Table: density, Poisson's ratio, elastic constant C12 and maximum zone-centre phonon frequency without LO shift for crystals that contain oxygen

For this entry we calculated the density, Poisson's ratio, elastic constant C12 and maximum zone-centre phonon frequency without LO shift of 11 crystals that contain oxygen, using SevenNet-0 as implemented in SevenNet.

```
crystal,structure,density (g/cm³),Poisson's ratio,C12 (GPa),"max. phonon at Γ, no LO shift (cm⁻¹)"
Sr2CaO3,P-3m1,4.429,0.24,51.84,418.17
Ba2TiPbO6,Fm-3m,7.078,0.24,68.24,644.00
Ba2HfTaO6,Fm-3m,8.355,0.29,91.15,631.51
CaHfO2F2,R3m,6.403,0.31,109.48,651.67
HfCd2SnO6,R3,7.881,0.31,132.64,689.81
Hf2SiGeO8,I-4m2,7.092,0.31,84.06,936.66
ScAlGa2O6,R3,5.024,0.32,161.42,659.11
BaSr2Nb3O9,P-3m1,5.857,0.32,118.79,653.25
HfZnO3,R3c,8.194,0.33,150.54,729.24
ZrTiGe2O6,R3m,4.566,0.36,100.52,746.26
ScGa2InO6,P3m1,5.487,0.37,177.48,659.17
```

The elastic constant C12 and the Poisson's ratio mostly rise together here, with a few crystals out of step. An exception to watch for is HfCd2SnO6. Its elastic constant C12 of 132.64 GPa is above the 100.52 GPa of ZrTiGe2O6, and still its Poisson's ratio (0.31) is lower than that of ZrTiGe2O6 (0.36). Averaged over the 3 crystals that contain barium, the Poisson's ratio is 0.28, compared with 0.32 for the remaining ones.